# Table of formation energy and elastic constant C33: crystals that contain lutetium

Below are formation energy and elastic constant C33 of 14 crystals that contain lutetium, all computed with SevenNet-0 in SevenNet 0.13.0.

```
crystal	formation energy (eV/atom)	C33 (GPa)
LuGaO3 (R-3)	-2.7299	254
LaLu2AlO6 (R3)	-3.3603	210
La3LuO6 (R-3)	-3.5466	139
LuScO3 (P-3m1)	-3.5364	190
LuTaS4 (P-4m2)	-1.1864	176
LaLuGa2O6 (P4/mmm)	-2.5098	305
LaLuAl2O6 (P4/mmm)	-3.2522	348
LaLuYAlO6 (R3)	-3.3256	201
LaLuSn6 (P4/mmm)	-0.4791	65
LuScAlInO6 (R3)	-2.8666	198
LuYO3 (R-3c)	-3.4935	157
La2LuScO6 (P3m1)	-3.4394	121
LuAsS4 (I4_1/amd)	-0.7466	141
LuYO3 (P3m1)	-3.5774	182
```

Formation energy and elastic constant C33 are not clearly related in these data. The 11 crystals that contain oxygen have a mean formation energy of -3.2398 eV/atom. The others average -0.8040 eV/atom. Formation energy ranges from -3.5774 eV/atom for LuYO3 (P3m1) to -0.4791 eV/atom for LaLuSn6.